Calculated minimum direct gaps of crystals that contain arsenic

The values in the table are not measured but calculated: minimum direct gaps for 18 crystals that contain arsenic, obtained with r2SCAN in GPAW. The mean atomic mass is not a result of the calculations. It follows directly from the chemical formula.

| crystal | structure | minimum direct gap (eV) | mean atomic mass (u) |
|---|---|---|---|
| Ga2AsP | P3m1 | 1.3 | 61 |
| TiCoAs | half-Heusler | 2.2 | 61 |
| Y2Mg3As4 | P-43m | 2.0 | 61 |
| AlIn6As5P2 | Cm | 0.6 | 82 |
| BeHgSn2As4 | I-4 | 0.1 | 93 |
| Ca3AsF3 | Pm-3m | 2.7 | 36 |
| Y4AsClO4 | P2/m | 1.6 | 53 |
| In8As5P3 | Amm2 | 0.4 | 87 |
| PbSbAsO6 | P312 | 3.1 | 56 |
| KAs4ClO6 | P6/mmm | 4.0 | 39 |
| Cd2As3I | C2/c | 1.5 | 96 |
| YAsO4 | I4_1/amd | 4.8 | 38 |
| SnAs2H5CI3 | Amm2 | 1.5 | 56 |
| Sc4AsN3 | Cm | 1.8 | 37 |
| B2SbAs | P-4m2 | 1.0 | 55 |
| RbZn4As3 | P4/mmm | 0.3 | 71 |
| Na2SnAs2 | Ibam | 1.3 | 63 |
| K3Cu3As2 | R-3m | 1.5 | 57 |

- The largest minimum direct gap in the table is that of YAsO4, at 4.8 eV. At the other end stands BeHgSn2As4, with 0.1 eV.
- On the whole, the mean atomic mass decreases as the minimum direct gap increases.
- A case that runs against it is TiCoAs, whose minimum direct gap of 2.2 eV exceeds the 1.0 eV of B2SbAs, while its mean atomic mass of 61 u is higher than the value for B2SbAs, 55 u.
- The 4 crystals that contain oxygen have a mean minimum direct gap of 3.4 eV. The others have a mean of 1.3 eV.